### Defect formation energy, maximum shift of a host atom and outward shift of the neighbours across indium vacancies

We calculated the defect formation energy, maximum shift of a host atom and outward shift of the neighbours of 11 indium vacancies. The method was PET-OMAD-S, and the runs were done in UPET.

| crystal | crystal structure | defect | defect formation energy (eV) | max. shift of a host atom (Å) | mean outward shift of neighbours (Å) |
|---|---|---|---|---|---|
| InTlS2 | R-3m | In vacancy, cell of 27 atoms | 4.16 | 0.2 | 0.21 |
| Zr2InC | P6_3/mmc | In vacancy, cell of 31 atoms | 2.40 | 0.0 | 0.00 |
| LaInPt4 | I-4m2 | In vacancy, +1% biaxial strain in the (001) plane, cell of 23 atoms | 0.94 | 0.2 | -0.01 |
| In2Bi | P6_3/mmc | In vacancy (11-fold site), cell of 35 atoms | 0.47 | 0.1 | -0.03 |
| InSb | Cmcm | In vacancy (site 2 of 2), cell of 23 atoms | 0.63 | 2.8 | -0.04 |
| In7Bi | P-6m2 | In vacancy (site 2 of 3), cell of 23 atoms | 0.35 | 0.1 | -0.05 |
| AlIn5P6 | Cm | In vacancy (site 2 of 5), cell of 23 atoms | 4.22 | 0.3 | -0.15 |
| In3AsP2 | P3m1 | In vacancy (site 4 of 6), cell of 35 atoms | 3.92 | 0.5 | -0.24 |
| Ga2In2As3P | P3m1 | In vacancy (next to 4 As), cell of 31 atoms | 2.72 | 0.4 | -0.40 |
| GaInAs2 | R3m | In vacancy, cell of 27 atoms | 2.70 | 0.6 | -0.50 |
| AlIn2Sb3 | I-4m2 | In vacancy, cell of 29 atoms | 2.13 | 0.6 | -0.52 |

The outward shift of the neighbours and the maximum shift of a host atom tend to go opposite ways. A larger outward shift of the neighbours usually comes with a smaller maximum shift of a host atom. There can be exceptions. Not every pair follows this. For the In vacancy in InSb, the outward shift of the neighbours is -0.04 Å, above the -0.40 Å of the In vacancy in Ga2In2As3P. But the maximum shift of a host atom of the In vacancy in InSb is 2.8 Å, which is larger than the 0.4 Å of the In vacancy in Ga2In2As3P. The In vacancy in InSb has the largest maximum shift of a host atom here, 2.8 Å. The In vacancy in Zr2InC has the smallest, 0.0 Å. We treat the defects as neutral. Each energy assumes the atoms come from or go to the pure elements.